In the following table, 13 crystals that contain gallium are compared by their density and mean nearest-neighbour distance, as calculated with r2SCAN in the unnamed code. Unlike the other columns, the mean atomic mass is derived from the formula rather than from the calculations.

| crystal | mean atomic mass (u) | density (g/cm³) | mean nearest-neighbour distance (Å) |
|---|---|---|---|
| Ga5Sb4As (P4/mmm) | 91.1 | 6.789 | 2.9865 |
| GaInTeSe (Ima2) | 97.8 | 5.672 | 2.6943 |
| Ga2InAs3 (I-4m2) | 79.8 | 5.394 | 2.4945 |
| Ga2SbP (Ima2) | 73.0 | 4.980 | 2.4452 |
| GaIn2AsP2 (Imm2) | 72.7 | 4.894 | 2.4449 |
| GaB5Sb6 (Cm) | 71.2 | 6.017 | 2.3004 |
| Ga5AsP3N (R3m) | 53.0 | 4.658 | 2.2462 |
| Sc3GaInN5 (Imm2) | 38.9 | 5.740 | 2.1943 |
| GaInAsN (I2_12_12_1) | 68.4 | 6.069 | 2.1839 |
| Ga2AsN (P-4m2) | 57.1 | 5.767 | 2.1375 |
| YScGa6N8 (C2/m) | 41.5 | 6.561 | 2.0502 |
| LiGaO2 (Pna2_1) | 27.2 | 4.207 | 1.8744 |
| Al4GaP7N12 (P3m1) | 23.4 | 3.552 | 1.7688 |

There is a general tendency for the mean atomic mass to be higher when the mean nearest-neighbour distance is larger. The tendency does not hold for Ga5AsP3N and GaInAsN: Ga5AsP3N has the larger mean nearest-neighbour distance of the two, 2.2462 Å against 2.1839 Å, but its mean atomic mass, 53.0 u, is lower than that of GaInAsN, 68.4 u. In the case of Sc3GaInN5 and Ga2AsN, too, the expected relation does not hold. The mean nearest-neighbour distance of Sc3GaInN5 is larger (2.1943 Å versus 2.1375 Å for Ga2AsN), but the mean atomic mass of Sc3GaInN5 is lower (38.9 u versus 57.1 u). The largest mean nearest-neighbour distance belongs to Ga5Sb4As (2.9865 Å), the smallest to Al4GaP7N12 (1.7688 Å).